Calculations with PBE in GPAW 26.7.0 yield the net spin moment per atom and band gap of 12 crystals that contain potassium, which the table collects. All structures used here had first been relaxed with PBEsol. The mean atomic mass requires no calculation of the crystal. It follows from the formula alone.

| crystal | mean atomic mass (u) | net moment per atom (μB) | band gap (eV) |
|---|---|---|---|
| KFeTe2 (C2/c) | 87.5 | 0.000 | 0.15 |
| KFeSe2 (C2/c) | 63.2 | 0.000 | 0.37 |
| KMnAs (P4/nmm) | 56.3 | 0.000 | 0.41 |
| KCrAs (P4/nmm) | 55.3 | 0.000 | 0.00 |
| KYIrO4 (I4mm) | 54.9 | 0.000 | 0.00 |
| KHf2FeO6 (Amm2) | 54.8 | 0.500 | 0.53 |
| K2IrF6 (P-3m1) | 42.7 | 0.111 | 0.00 |
| KCrAs2S7 (C2) | 42.3 | 0.273 | 0.54 |
| K2AgRuF6 (Fm-3m) | 40.1 | 0.100 | 0.00 |
| KTiPCl (R3m) | 38.3 | 0.247 | 0.00 |
| KVCuN2 (P-4m2) | 36.3 | 0.175 | 0.00 |
| K3CoF6 (Fm-3m) | 29.0 | 0.399 | 0.00 |

The net spin moment per atom and the mean atomic mass mostly move in opposite directions: crystals with a larger net spin moment per atom usually show a lower mean atomic mass. KHf2FeO6 and KVCuN2 depart from this pattern. The net spin moment per atom is larger for KHf2FeO6 (0.500 μB) than for KVCuN2 (0.175 μB), yet the mean atomic mass of KHf2FeO6, at 54.8 u, is higher than the 36.3 u found for KVCuN2.

With PBE, calculated band gaps tend to fall below the measured values.